## Sheets that contain oxygen: energy above the bulk and minimum direct gap

The table below lists the energy above the bulk and minimum direct gap of 12 sheets that contain oxygen, all calculated with PBE+D3(BJ) in Quantum ESPRESSO 7.5.

| crystal | form | energy above the bulk (J/m²) | minimum direct gap (eV) |
|---|---|---|---|
| GaInO2 | 2 layers | 0.474 | 0.93 |
| Ge2CO2 | 4 layers | 0.383 | 1.53 |
| SnPbO2 | 5 layers | 0.502 | 1.60 |
| MgSn3O4 | 2 layers | 0.485 | 1.67 |
| Sb2IBrO2 | 2 layers | 0.329 | 1.72 |
| BiIO | single layer | 0.311 | 2.00 |
| InBrO | single layer | 0.223 | 2.46 |
| LiIO4 | single layer | 0.374 | 2.89 |
| Hg3B2O6 | 2 layers | 0.445 | 3.06 |
| SrBi2O4 | single layer | 0.458 | 3.13 |
| MgH2O2 | 5 layers | 0.623 | 3.34 |
| Li2TeO3 | 2 layers | 0.439 | 3.59 |

The largest minimum direct gap in the table belongs to Li2TeO3 (3.59 eV), and the smallest to GaInO2 (0.93 eV). In this table there is no clear relation between minimum direct gap and energy above the bulk.